Results for point defects in crystals that contain silicon: defect formation energy and maximum shift of a host atom

This table holds the calculated defect formation energy and maximum shift of a host atom of 13 point defects in crystals that contain silicon. The calculations were done in the unnamed plane-wave code at the PBEsol level.

| crystal | crystal structure | defect | defect formation energy (eV) | max. shift of a host atom (Å) |
|---|---|---|---|---|
| Si2Ge | Cm | Ge-on-Si antisite (site 2 of 8), cell of 24 atoms | -0.031 | 0.04 |
| Ge2SiN4 | Cc | N vacancy (site 2 of 4), cell of 27 atoms | 3.260 | 0.25 |
| NbSi3C4 | P3m1 | Li interstitial, cell of 33 atoms | 0.720 | 0.13 |
| ThIrSi3 | I4mm | H interstitial, −2% biaxial strain in the (001) plane, cell of 26 atoms | 0.793 | 0.10 |
| SiGeO4 | C222_1 | Si interstitial, cell of 25 atoms | 2.563 | 0.81 |
| Si2Ge3Sn | P3m1 | Ge-on-Sn antisite (site 1 of 2), cell of 48 atoms | -0.269 | 0.15 |
| Si11Ge3 | Cm | Ge vacancy (site 1 of 3), cell of 55 atoms | 3.251 | 0.52 |
| Si6Ge3Sn2C | P1 | C-on-Si antisite (site 5 of 6), cell of 36 atoms | 3.003 | 0.39 |
| CaMgSi2Ge2 | R3m | C interstitial, cell of 25 atoms | 1.894 | 0.70 |
| Si3N4 | I-43d | N vacancy, cell of 55 atoms | 5.502 | 0.10 |
| Si13Sn | R3 | Xe interstitial, cell of 43 atoms | 6.078 | 1.61 |
| LiAlSi | P4/nmm | Li-on-Si antisite, cell of 24 atoms | 0.709 | 0.37 |
| Si3GeO8 | Cmmm | Si vacancy (site 2 of 2), cell of 23 atoms | 14.232 | 0.12 |

Knowing the maximum shift of a host atom of a crystal here does not tell you much about its defect formation energy. Of all crystals here, the Ge-on-Si antisite in Si2Ge comes out with the smallest maximum shift of a host atom, 0.04 Å. At the other end is the Xe interstitial in Si13Sn, with 1.61 Å. Averaged over the 3 crystals that contain tin, the maximum shift of a host atom is 0.72 Å. For the remaining crystals the mean is 0.31 Å. We treat neutral defects only, with energies for atoms exchanged with the pure elements.